### Computed longitudinal speed of sound, shear modulus and transverse speed of sound for crystals that contain oxygen

This brief records the longitudinal speed of sound, shear modulus and transverse speed of sound calculated for 12 crystals that contain oxygen. All values came from MACE-MPA-0 calculations run in MACE 0.3.16.

<table>
<tr><th>crystal</th><th>structure</th><th>longitudinal speed of sound (km/s)</th><th>shear modulus (GPa)</th><th>transverse speed of sound (km/s)</th></tr>
<tr><td>Si2CO6</td><td>C2</td><td>8.0</td><td>68.4</td><td>4.92</td></tr>
<tr><td>ZrSi4GeSn2O16</td><td>Fmmm</td><td>8.3</td><td>114.9</td><td>4.67</td></tr>
<tr><td>CrCoO3</td><td>R32</td><td>7.0</td><td>83.3</td><td>3.92</td></tr>
<tr><td>ScHf2NbO8</td><td>Cmm2</td><td>6.8</td><td>92.0</td><td>3.66</td></tr>
<tr><td>ScTiInSiO7</td><td>P1</td><td>7.0</td><td>52.0</td><td>3.59</td></tr>
<tr><td>Si3SeO8</td><td>C2</td><td>5.0</td><td>32.4</td><td>3.48</td></tr>
<tr><td>YNbO4</td><td>P2/c</td><td>6.4</td><td>59.6</td><td>3.34</td></tr>
<tr><td>YScIn2O6</td><td>R3</td><td>6.4</td><td>61.6</td><td>3.28</td></tr>
<tr><td>IrRu3O8</td><td>Cmmm</td><td>6.7</td><td>79.2</td><td>3.18</td></tr>
<tr><td>La4ZrSi2O12</td><td>R-3</td><td>6.2</td><td>64.3</td><td>3.14</td></tr>
<tr><td>HfGeO4</td><td>R-3m</td><td>6.1</td><td>79.7</td><td>3.04</td></tr>
<tr><td>BaSrBi4O12</td><td>P2/m</td><td>3.9</td><td>26.0</td><td>2.00</td></tr>
</table>

The highest longitudinal speed of sound in the table belonged to ZrSi4GeSn2O16 (8.3 km/s), the lowest to BaSrBi4O12 (3.9 km/s). Where the transverse speed of sound was higher, the longitudinal speed of sound was usually higher too. Si3SeO8 and IrRu3O8 went against this tendency. Si3SeO8 had the higher transverse speed of sound (3.48 km/s against 3.18 km/s), yet its longitudinal speed of sound (5.0 km/s) was lower than that of IrRu3O8 (6.7 km/s).